## Calculated band gaps for crystals that contain sulfur

Calculated here with rev-vdW-DF2 in Quantum ESPRESSO: band gaps of 13 crystals that contain sulfur, one row per crystal. The mean atomic mass follows from the formula alone and is not an output of the runs.

| crystal | structure | mean atomic mass (u) | band gap (eV) |
|---|---|---|---|
| PdGeS3 | C2/m | 55.0 | 1.029 |
| Mo4Se7S | R3m | 80.7 | 0.869 |
| W2Mo2SeS7 | P3m1 | 71.9 | 0.787 |
| Zr3HfS8 | R-3m | 59.1 | 0.680 |
| SnS | Cmce | 75.4 | 0.657 |
| ZnHgS2 | P-3m1 | 82.5 | 0.374 |
| TiS3 | P2_1/m | 36.0 | 0.263 |
| CrWS4 | P-6m2 | 60.7 | 0.176 |
| Sc2Ge3S6 | R3m | 45.5 | 0.000 |
| CuBS2 | Amm2 | 34.6 | 0.000 |
| Ge2SnSb2S6 | R3m | 63.6 | 0.000 |
| ZrMoSn2Se4S4 | P3m1 | 72.4 | 0.000 |
| ZrPbS3 | R3m | 78.9 | 0.000 |

Knowing the band gap of a crystal here says little about its mean atomic mass.